Data set on crystals that contain oxygen, with band gap and effective electron mass

This entry records band gap and effective electron mass of 6 crystals that contain oxygen. The values were calculated with PW91, using FLEUR. Before these calculations, the structures had been relaxed with LDA. Mean atomic masses were taken from the formulas and were not a result of the calculations.

| crystal | structure | band gap (eV) | electron mass (mₑ) | mean atomic mass (u) |
|---|---|---|---|---|
| AlAgO2 | R-3m | 1.11 | 0.3 | 41.71 |
| TiPbO4 | Cmmm | 0.93 | 0.3 | 53.18 |
| ScAl2GaO6 | R3 | 4.78 | 0.5 | 26.46 |
| LiAlO2 | R-3m | 6.85 | 0.5 | 16.48 |
| LiGaO2 | P4/mmm | 1.55 | 0.2 | 27.17 |
| NaAlO2 | R-3m | 5.40 | 0.4 | 20.49 |

Of the crystals listed, LiAlO2 had the largest band gap, 6.85 eV, and TiPbO4 the smallest band gap, 0.93 eV. The order by mean atomic mass was the exact reverse of the order by band gap.

Measured band gaps are usually larger than those calculated with PW91.